# Calculated refractive index and minimum optical phonon frequency of crystals that contain aluminium

For this exercise we took 9 crystals that contain aluminium and calculated their refractive index and minimum optical phonon frequency with r2SCAN, using the unnamed code. The results are in the table.

| crystal | long-wavelength refractive index | min. optical phonon at Γ (cm⁻¹) |
|---|---|---|
| Al3As2P (P3m1) | 2.8 | 73 |
| InAlN2 (C2/m) | 2.6 | -160 |
| Mg2TaAlO6 (Fm-3m) | 2.0 | -321 |
| Sc2AlN3 (P-3m1) | 2.8 | 187 |
| Al2InN3 (P6_3mc) | 2.3 | 61 |
| GaAl3N4 (Pm) | 2.1 | 181 |
| MgAl2O4 (spinel) | 1.7 | 266 |
| YAlO3 (R-3c) | 2.0 | 32 |
| Al2Ga2GeO8 (C2/m) | 1.8 | 158 |

Sorting the crystals by refractive index did not put the minimum optical phonon frequency in any clear order. The minimum optical phonon frequency was highest for MgAl2O4 at 266 cm⁻¹ and lowest for Mg2TaAlO6 at -321 cm⁻¹.

When we read the phonon table, we treated every negative frequency as an imaginary one. An imaginary frequency indicated that the structure was not stable in this form.